The following table gives 7 films with (10-10) faces together with their density of states near the Fermi level and net spin moment per atom, as obtained from PBE calculations run in GPAW. The structures themselves come from an earlier relaxation with PBEsol, not from the method used for the properties.

| crystal | crystal structure | film | DOS within 0.2 eV of the Fermi level (states/eV per atom) | net moment per atom (μB) |
|---|---|---|---|---|
| CrTe(10-10) | – | 10 Å, Te at the surface | 0.574 | 1.85 |
| Cr3Te2Se(10-10) | – | 10 Å, Se at the surface | 0.595 | 1.88 |
| Ta2VN3(10-10) | – | 8 Å, V at the surface | 0.617 | 0.24 |
| CoCu(10-10) | P-3m1 | 6.5 Å | 0.766 | 0.85 |
| Al2Co3Cu3(10-10) | R-3m | 5.8 Å | 0.883 | 0.43 |
| VSe(10-10) | NiAs type | 12.7 Å | 0.998 | 1.02 |
| FeCo(10-10) | R-3m | 5.7 Å | 1.092 | 2.18 |

In this table the density of states near the Fermi level and the net spin moment per atom show no clear relation to each other. The net spin moment per atom ranges from 0.24 μB for Ta2VN3(10-10) up to 2.18 μB for FeCo(10-10).